### Table: elastic constant C12, shear modulus and minimum optical phonon frequency of crystals that contain barium

The table lists elastic constant C12, shear modulus and minimum optical phonon frequency for 7 crystals that contain barium, calculated with SevenNet-0 in SevenNet.

```
crystal	C12 (GPa)	shear modulus (GPa)	min. optical phonon at Γ (cm⁻¹)
Ba2Hf3PbO9 (P4/mmm)	94.63	91	-83
Ba3Hf2TaO9 (P4/mmm)	91.94	85	63
BaNaNb2O6 (P4/mmm)	139.15	84	59
BaSrZrNbO6 (P4mm)	83.35	71	32
Ba3Ru2O7 (I4/mmm)	70.57	39	61
BaTaSbO6 (P312)	88.12	35	85
BaFe2AsP (I4mm)	33.16	32	72
```

As a rule, though not without exceptions, a crystal with a higher elastic constant C12 also has a higher shear modulus. Not every pair follows this. For BaNaNb2O6 the elastic constant C12 is 139.15 GPa, for Ba2Hf3PbO9 it is 94.63 GPa, yet the shear modulus of BaNaNb2O6, at 84 GPa, is lower than the 91 GPa of Ba2Hf3PbO9. BaNaNb2O6 has the highest elastic constant C12 (139.15 GPa), BaFe2AsP the lowest (33.16 GPa). Any frequency listed below zero is imaginary, which means this form of the structure is not stable. Calculations like these leave open whether each crystal can be made. A few have never existed outside of paper.